What follows is a table of volume per atom and density for 6 crystals that contain sodium, computed with the unnamed code at the PBE level. The mean atomic mass in the table is not a result of the calculations but follows directly from the chemical formula.

| crystal | mean atomic mass (u) | volume per atom (Å³) | density (g/cm³) |
|---|---|---|---|
| NaCuH2 (P-6m2) | 22 | 10.0 | 3.694 |
| Na3Sb2 (R-3m) | 62 | 29.4 | 3.535 |
| Na3SbF6 (Fm-3m) | 30 | 17.2 | 2.948 |
| NaTi2 (P4/nmm) | 40 | 23.4 | 2.803 |
| Na2Y (Immm) | 45 | 35.2 | 2.123 |
| NaH (P-3m1) | 12 | 14.2 | 1.401 |

The volume per atom ranges from 10.0 Å³ for NaCuH2 up to 35.2 Å³ for Na2Y. Across the table, crystals with a larger volume per atom tend to have a higher mean atomic mass as well, although the trend is not strict. An example that runs the other way is Na2Y, whose volume per atom of 35.2 Å³ is larger than the 29.4 Å³ of Na3Sb2, while its mean atomic mass, 45 u, is lower than the 62 u found for Na3Sb2.